Below, the table shows the density of states near the Fermi level, work function and net spin moment per atom of 8 films with (001) faces, as we calculate them with PBEsol in VASP 6.6.1. For the geometry, we rely on a prior relaxation with PBE.

| crystal | crystal structure | film | DOS within 0.2 eV of the Fermi level (states/eV per atom) | work function (eV) | net moment per atom (μB) |
|---|---|---|---|---|---|
| MnP(001) | Pnma | 8.8 Å | 0.66 | 5.00 | 0.887 |
| VO2(001) | rutile | 7.1 Å | 0.46 | 4.87 | 0.203 |
| MnNi2Ge2(001) | Cmcm | 14.9 Å | 0.58 | 4.80 | 0.655 |
| CoTe2(001) | Pnnm | 9.8 Å | 0.64 | 4.76 | 0.001 |
| MnSi(001) | P2_13 | 6.8 Å | 0.62 | 4.35 | 0.864 |
| Mn2As(001) | P4/nmm | 6.3 Å | 1.23 | 3.87 | 1.840 |
| Fe(001) | bcc | 4.2 Å | 1.24 | 3.85 | 2.779 |
| Sr2VO4(001) | I4/mmm | 6.4 Å | 0.41 | 1.90 | 0.111 |

Crystals with a higher density of states near the Fermi level tend to have a larger net spin moment per atom as well. CoTe2(001) does not follow this trend. Its density of states near the Fermi level is higher than that of VO2(001) (0.64 states/eV per atom against 0.46 states/eV per atom), but its net spin moment per atom is smaller (0.001 μB against 0.203 μB). At 1.24 states/eV per atom, the density of states near the Fermi level of Fe(001) is the highest density of states near the Fermi level in the table. The lowest density of states near the Fermi level belongs to Sr2VO4(001), with 0.41 states/eV per atom.